**Crystals that contain hafnium: densities of states near the Fermi level**

For 10 crystals that contain hafnium, densities of states near the Fermi level were calculated with LDA, using FLEUR. The table gives the results. Structures come from an earlier relaxation with r2SCAN. No calculation went into the mean atomic mass. It is taken from the formula.

```
crystal            DOS within 0.2 eV of the Fermi level (states/eV per atom)  mean atomic mass (u)
Hf3Pt (Pm-3n)                                                           1.11                   183
Hf2PbC (P6_3/mmc)                                                       0.39                   144
Hf3Ge2 (P4/mbm)                                                         0.71                   136
HfPdTe4 (P-3m1)                                                         0.35                   133
Hf5C2N3 (R-3m)                                                          0.23                    96
Hf4C3N (Pm-3m)                                                          0.19                    96
HfTiTa2Si4 (R3m)                                                        0.61                    88
Hf3Nb3C4 (P3m1)                                                         0.63                    86
HfNb3Mo2C3 (P3m1)                                                       0.49                    76
HfTi3N4 (Cmmm)                                                          0.42                    47
```

The density of states near the Fermi level ranges from 0.19 states/eV per atom for Hf4C3N to 1.11 states/eV per atom for Hf3Pt. Across these crystals, density of states near the Fermi level does not follow mean atomic mass in any clear way. Split the table into the 3 crystals that contain nitrogen and the rest. The mean density of states near the Fermi level is 0.28 states/eV per atom in the first group and 0.61 states/eV per atom in the second.